Minimum direct gaps for a set of crystals that contain hafnium

Listed are 15 crystals that contain hafnium and their minimum direct gaps. The calculations used WC and were carried out in SIESTA 5.4.2. Before these calculations, the structures had been relaxed with PBEsol. The mean atomic mass is given for reference. It is derived from the formula, not computed.

| crystal | mean atomic mass (u) | minimum direct gap (eV) |
|---|---|---|
| Sr2HfPbO6 (P4/mmm) | 66 | 1.1 |
| Cs4ZrHfI12 (R-3m) | 129 | 1.7 |
| HfTiO4 (R-3m) | 48 | 1.8 |
| Hf2SiGeO8 (Pm) | 49 | 2.4 |
| KLaZrHfO6 (F-43m) | 54 | 2.7 |
| Ba2HfTiO6 (Pmm2) | 60 | 2.7 |
| SrHf2SnO6 (P4/mmm) | 66 | 3.0 |
| Ba3ZrHf2O9 (P4/mmm) | 67 | 3.4 |
| Sr2ZrHfO6 (P4/mmm) | 54 | 3.5 |
| SrSc2HfO6 (Pmc2_1) | 45 | 4.0 |
| Zr3HfO8 (Pmm2) | 48 | 4.1 |
| ZrHfO4 (I4_1/a) | 56 | 4.2 |
| ZrHfO4 (P2_1/m) | 56 | 4.3 |
| ZrHfO4 (P-4m2) | 56 | 4.3 |
| ZrHfO4 (Pnc2) | 56 | 4.4 |

Knowing the mean atomic mass of a crystal here says little about its minimum direct gap. The mean minimum direct gap is 3.6 eV for the 9 crystals that contain zirconium and 2.5 eV for all others.